The following table holds calculated maximum shift of a host atom and outward shift of the neighbours for 14 point defects in crystals that contain nitrogen. The calculations used SevenNet-l3i5+D3(BJ) and were run in SevenNet 0.13.0.

```
crystal	crystal structure	defect	max. shift of a host atom (Å)	mean outward shift of neighbours (Å)
NaNO2	Imm2	N vacancy, cell of 31 atoms	0.986	-0.6
SiGe4SnN8	P1	N vacancy (site 2 of 8), cell of 27 atoms	0.169	-0.1
HfSiGe4N8	C2/m	N vacancy (next to 3 Ge and 1 Hf), cell of 27 atoms	0.311	-0.1
Al5GaN6	P3m1	N vacancy (site 4 of 6), cell of 47 atoms	0.135	-0.1
GaAlN2	P4/mmm	N vacancy (next to 2 Al and 4 Ga), +0.8% biaxial strain in the (001) plane, cell of 31 atoms	0.142	0.0
YSc3In2N6	Pmm2	Sc-on-In antisite (site 2 of 2), cell of 24 atoms	0.046	0.0
Sc3Al2GaN6	R3	N vacancy (site 2 of 4), cell of 23 atoms	0.044	0.0
Ge3N4	I-43d	Ge vacancy, cell of 27 atoms	0.053	0.0
GaN	wurtzite	Ga vacancy, cell of 35 atoms	0.154	0.1
SiGe5N8	Pm	N vacancy (site 6 of 8), cell of 27 atoms	0.837	0.1
Sc2Al3InN6	Cm	In-on-Al antisite (site 2 of 3), cell of 36 atoms	0.154	0.1
Si2GeN4	P2_1/m	Si vacancy (site 1 of 2), cell of 27 atoms	0.185	0.1
YSc3InN5	Imm2	Sc vacancy (site 2 of 3), cell of 29 atoms	0.189	0.2
Mg2SiSnN4	I-4	Sn vacancy, cell of 31 atoms	0.369	0.4
```

The maximum shift of a host atom does not follow the outward shift of the neighbours in any recognisable way within this table. The maximum shift of a host atom ranges from 0.044 Å for the N vacancy in Sc3Al2GaN6 to 0.986 Å for the N vacancy in NaNO2.